# Computed density of states near the Fermi level, volume per atom and density for a set of crystals of two elements

The following table gives 8 crystals of two elements together with their density of states near the Fermi level, volume per atom and density, as obtained from SCAN+rVV10 calculations run in VASP 6.6.1. The mean atomic mass in the table is not a calculated result. It follows directly from the chemical formula.

| crystal | structure | DOS within 0.2 eV of the Fermi level (states/eV per atom) | mean atomic mass (u) | volume per atom (Å³) | density (g/cm³) |
|---|---|---|---|---|---|
| V4C3 | Cmmm | 0.57 | 34.3 | 9.790 | 5.811 |
| MoC | P6_3/mmc | 0.32 | 54.0 | 10.355 | 8.656 |
| MnCu3 | Cu3Au type | 0.45 | 61.4 | 12.199 | 8.357 |
| VSi2 | P6_422 | 0.54 | 35.7 | 12.442 | 4.765 |
| WMo | Cmmm | 0.48 | 139.9 | 15.584 | 14.906 |
| MnAu3 | Cu3Au type | 0.39 | 161.5 | 16.502 | 16.247 |
| Ga6Mo | Fm-3m | 0.80 | 73.5 | 16.569 | 7.363 |
| Ta2Se5 | Cmmm | 0.56 | 108.1 | 27.825 | 6.452 |

If you sort the table by density, you will find that a higher density generally means a lower density of states near the Fermi level. Not every pair follows this pattern. Compare Ga6Mo and VSi2: Ga6Mo has the higher density, 7.363 g/cm³ to 4.765 g/cm³, and still its density of states near the Fermi level, 0.80 states/eV per atom, is higher than the 0.54 states/eV per atom of VSi2. Of all the crystals in the table, Ga6Mo has the highest density of states near the Fermi level, at 0.80 states/eV per atom, and MoC the lowest density of states near the Fermi level, at 0.32 states/eV per atom.